The values in the following table, the outward shift of the neighbours, defect formation energy and maximum shift of a host atom of 13 point defects in crystals that contain arsenic, were obtained from MACE-MPA-0 calculations in MACE 0.3.16.

```
crystal       crystal structure                                                       defect  mean outward shift of neighbours (Å)  defect formation energy (eV)  max. shift of a host atom (Å)
AlGa4As5                    R3m                   Ga vacancy (site 1 of 4), cell of 29 atoms                                -0.240                         2.467                          0.294
Al2SbAs                      Cm                   Al vacancy (site 1 of 6), cell of 23 atoms                                -0.265                         2.228                          0.434
CaAuAs                 P6_3/mmc                                 As vacancy, cell of 23 atoms                                -0.766                         1.858                          0.766
Ga4In2As3N3                P3m1            As-on-In antisite (3-fold site), cell of 36 atoms                                -0.234                         1.700                          0.255
Ga3In4Sb3As4                 Cm                   Ga vacancy (site 2 of 3), cell of 27 atoms                                -0.225                         1.557                          0.456
Al4SbAs2P                   R3m  As-on-Al antisite (next to 1 As and 3 Sb), cell of 32 atoms                                 0.073                         1.173                          0.110
GaBAs2                      R3m                          As-on-Ga antisite, cell of 28 atoms                                 0.085                         0.960                          0.175
GaB5As6                      Cm             Ga-on-B antisite (site 4 of 5), cell of 36 atoms                                 0.233                         0.842                          0.257
Al5InAs5P                    Cm            In-on-Al antisite (site 3 of 5), cell of 36 atoms                                 0.149                         0.608                          0.170
Al2In3As3P2                 R3m   In-on-Al antisite (next to 3 As and 1 P), cell of 30 atoms                                 0.148                         0.517                          0.161
AlInBiAs                     Pm            In-on-Al antisite (site 1 of 2), cell of 32 atoms                                 0.153                         0.053                          0.162
Ga2AsP                      R3m                           P-on-As antisite, cell of 28 atoms                                -0.072                        -0.204                          0.075
Ga4Sb2AsP                  P3m1            As-on-Sb antisite (site 2 of 2), cell of 32 atoms                                -0.125                        -0.427                          0.197
```

The largest maximum shift of a host atom belongs to the As vacancy in CaAuAs (0.766 Å) and the smallest to the P-on-As antisite in Ga2AsP (0.075 Å). On the whole, the defect formation energy is higher where the maximum shift of a host atom is larger, although the rule is not strict.

The As-on-Sb antisite in Ga4Sb2AsP and the As-on-Al antisite in Al4SbAs2P provide a counterexample. The maximum shift of a host atom of the As-on-Sb antisite in Ga4Sb2AsP is larger (0.197 Å against 0.110 Å), but the defect formation energy of the As-on-Sb antisite in Ga4Sb2AsP is lower (-0.427 eV against 1.173 eV). A mean maximum shift of a host atom of 0.143 Å belongs to the 5 crystals that contain phosphorus, and one of 0.350 Å to all the others. All defects considered here are neutral, with energies given for atoms exchanged with the pure elements.